Listed below are 15 crystals of three elements together with their effective hole mass and formation energy. These values were obtained from PBE calculations in GPAW 26.7.0. It should be kept in mind that the mean atomic mass follows from the composition and was not calculated.

| crystal | hole mass (mₑ) | mean atomic mass (u) | formation energy (eV/atom) |
|---|---|---|---|
| MgSiO3 (Ibam) | 2.209 | 20.1 | −2.7185 |
| SiGeC6 (P-4m2) | 0.429 | 21.6 | 0.6387 |
| SiGeO4 (P2_1) | 2.835 | 27.5 | −2.1030 |
| ZrTiO4 (Pmn2_1) | 2.087 | 33.8 | −3.1688 |
| ScGaN2 (P3m1) | 2.369 | 35.7 | −0.9717 |
| SrMoO4 (I4_1/a) | 2.791 | 41.3 | −2.5742 |
| Si3PbC4 (P3m1) | 0.578 | 42.4 | 0.3678 |
| Al8As5P3 (Cm) | 0.269 | 42.7 | −0.5339 |
| HfSi2C3 (P6_3mc) | 0.520 | 45.1 | −0.0616 |
| Zr3Sn3N8 (Imm2) | 0.706 | 53.0 | −0.5790 |
| ZnHgS2 (P6_3mc) | 0.182 | 82.5 | −0.4659 |
| MgZnTe2 (P3m1) | 0.286 | 86.2 | −0.6549 |
| SrSnSe2 (Fd-3m) | 0.681 | 91.1 | −1.2026 |
| Cs4Cu6Te5 (P31m) | 1.743 | 103.4 | −0.4384 |
| BaPt2S3 (P4_12_12) | 1.121 | 103.9 | −0.9941 |

- The largest effective hole mass in the table belongs to SiGeO4 (2.835 mₑ). The smallest belongs to ZnHgS2 (0.182 mₑ).
- In general, crystals with a larger effective hole mass have a lower formation energy, although the relation is not strict.
- This does not hold for Si3PbC4 and Al8As5P3. The effective hole mass is 0.578 mₑ for Si3PbC4 and 0.269 mₑ for Al8As5P3, whereas the formation energy is 0.3678 eV/atom for Si3PbC4 and −0.5339 eV/atom for Al8As5P3, so that the formation energy of Si3PbC4 is higher.
- For the 4 crystals in the table that contain oxygen, the mean effective hole mass amounts to 2.481 mₑ. The remaining crystals average 0.808 mₑ.